## Crystals that contain barium: density, Debye temperature and Young's modulus

This log entry collects the density, Debye temperature and Young's modulus of 6 crystals that contain barium, calculated at the HSE06 level in the unnamed plane-wave code.

```
crystal,structure,density (g/cm³),elastic Debye temperature (K),Young's modulus (GPa)
BaAuSi2Ge,I4mm,7.2,317.08,125.05
BaSrO2,P-6m2,5.7,319.70,96.75
BaSrO2,P-3m1,5.7,318.93,96.31
BaMgGa3,I-4m2,5.2,298.68,84.12
Ba6SiGeO2,P4/mmm,5.1,247.24,69.70
BaCa3Sb2O,I4mm,4.3,265.35,63.71
```

Sorting by Young's modulus roughly sorts by density as well, with a higher Young's modulus usually meaning a higher density. Calculations of this type leave open whether all these crystals can be made, and a number of them exist only on paper.